Calculated maximum zone-centre phonon frequency without LO shift and formation energy of crystals that contain platinum

The table below gives the maximum zone-centre phonon frequency without LO shift and formation energy of 11 crystals that contain platinum, all calculated with PBEsol in the unnamed plane-wave code.

```
crystal	structure	max. phonon at Γ, no LO shift (cm⁻¹)	formation energy (eV/atom)
Al3Pt	Cu3Au type	347.4	-0.47
Al2PtRh	P4/mmm	389.2	-1.01
FeNiPt2	P4/mmm	234.8	-0.19
PtRu5	R32	250.5	0.00
Co3Ni2Pt	I4_1/amd	274.5	-0.03
Al4NiPt3	R3	372.2	-0.95
Al3PtRu2	P4/mmm	356.9	-0.82
NbCuPtRu	P4mm	234.3	-0.29
Al2Pt	antifluorite	297.7	-0.87
CoNiPtRu	P4mm	264.1	0.03
Pt2W	Immm	190.0	-0.38
```

The formation energy ranges from -1.01 eV/atom for Al2PtRh to 0.03 eV/atom for CoNiPtRu. Crystals with a higher maximum zone-centre phonon frequency without LO shift tend to have a lower formation energy, although the relation is not strict. Compared with Pt2W, CoNiPtRu has the higher maximum zone-centre phonon frequency without LO shift (264.1 cm⁻¹ against 190.0 cm⁻¹) and yet the higher formation energy (0.03 eV/atom against -0.38 eV/atom). Crystals that contain aluminium, 5 in number, show a mean formation energy of -0.82 eV/atom, compared with -0.14 eV/atom for the rest.